The calculations cover 16 lithium-doped crystals. They were run with HSE06 in the unnamed code. The table collects the resulting substitution energy and distance to the site's neighbours.

```
crystal,crystal structure,defect,substitution energy (eV),mean distance to neighbours (Å)
AlRu,CsCl type,"Li-doped, cell of 32 atoms",3.2,2.5710
NbN,WC type,"Li-doped, cell of 36 atoms",2.8,2.2793
W,bcc,"Li-doped, cell of 32 atoms",1.9,2.7426
WSi2,I4/mmm,"Li-doped, cell of 27 atoms",1.5,2.6186
Mg4Pd3,R-3,"Li-doped, cell of 28 atoms",1.4,3.0050
TiN,rock salt,"Li-doped, cell of 32 atoms",1.3,2.1177
Pd2Si,P-62m,"Li-doped, cell of 27 atoms",0.7,2.5197
Zn3N2,Ia-3,"Li-doped, cell of 40 atoms",0.3,2.1408
BaMg2Ge2,I4/mmm,"Li-doped, cell of 25 atoms",0.0,2.7918
Mg3Sc2Ru,P4/mmm,"Li-doped, cell of 54 atoms",-0.1,3.1486
In,I4/mmm,"Li-doped, cell of 32 atoms",-0.5,3.2795
Ag,P6_3/mmc,"Li-doped, cell of 36 atoms",-0.5,2.9096
AgAu3,I4/mmm,"Li-doped, cell of 32 atoms",-1.0,2.8833
Ca2CuO3,Immm,"Li-doped, cell of 30 atoms",-1.9,1.9689
Sr2Cu3O5,Cmmm,"Li-doped, cell of 40 atoms",-2.2,2.0505
SrCu2O3,Cmmm,"Li-doped, cell of 36 atoms",-2.3,1.9857
```

The distance to the site's neighbours and the substitution energy show no clear relation in this table. The range of the distance to the site's neighbours runs from 1.9689 Å for Li-doped Ca2CuO3 to 3.2795 Å for Li-doped In. The defect energies use the pure elements as the source and sink of atoms. The defects themselves are neutral.